## Surface energy and maximum atomic spin moment of films with (010) faces

For 14 films with (010) faces, the table gives surface energy and maximum atomic spin moment as calculated with PBEsol in SIESTA.

<table>
<tr><th>crystal</th><th>crystal structure</th><th>film</th><th>surface energy (J/m²)</th><th>max. spin moment of an atom (μB)</th></tr>
<tr><td>NbFeO4(010)</td><td>Cmmm</td><td>6.7 Å</td><td>0.36</td><td>4.0</td></tr>
<tr><td>MgFeF4(010)</td><td>Cmmm</td><td>10.3 Å</td><td>0.69</td><td>3.7</td></tr>
<tr><td>MnCoP(010)</td><td>Pnma</td><td>5.1 Å</td><td>2.67</td><td>3.2</td></tr>
<tr><td>Zr2Ti2CrN5(010)</td><td>Immm</td><td>8.7 Å</td><td>1.49</td><td>3.1</td></tr>
<tr><td>Zr4CrN5(010)</td><td>Immm</td><td>9.0 Å</td><td>1.51</td><td>3.1</td></tr>
<tr><td>FeCoNi(010)</td><td>Imm2</td><td>7.0 Å</td><td>3.04</td><td>2.9</td></tr>
<tr><td>CrPbO4(010)</td><td>Cmmm</td><td>13.4 Å</td><td>0.49</td><td>2.0</td></tr>
<tr><td>MnW(010)</td><td>Cmmm</td><td>6.4 Å</td><td>3.43</td><td>1.8</td></tr>
<tr><td>TaVO4(010)</td><td>Cmmm</td><td>13.3 Å</td><td>0.69</td><td>1.7</td></tr>
<tr><td>NaCoO2(010)</td><td>Pmmn</td><td>4.3 Å</td><td>0.42</td><td>1.6</td></tr>
<tr><td>HfVO4(010)</td><td>Cmmm</td><td>6.6 Å</td><td>0.63</td><td>1.1</td></tr>
<tr><td>VGeO4(010)</td><td>Cmmm</td><td>6.4 Å</td><td>0.53</td><td>1.0</td></tr>
<tr><td>Ni2Pd(010)</td><td>Immm</td><td>8.8 Å</td><td>2.57</td><td>0.8</td></tr>
<tr><td>Ni3Pd(010)</td><td>P2_1/m</td><td>3.6 Å</td><td>2.52</td><td>0.8</td></tr>
</table>

Here the maximum atomic spin moment says little about the surface energy. For the 3 crystals that contain iron, the mean maximum atomic spin moment is 3.5 μB. For the rest it is 1.8 μB.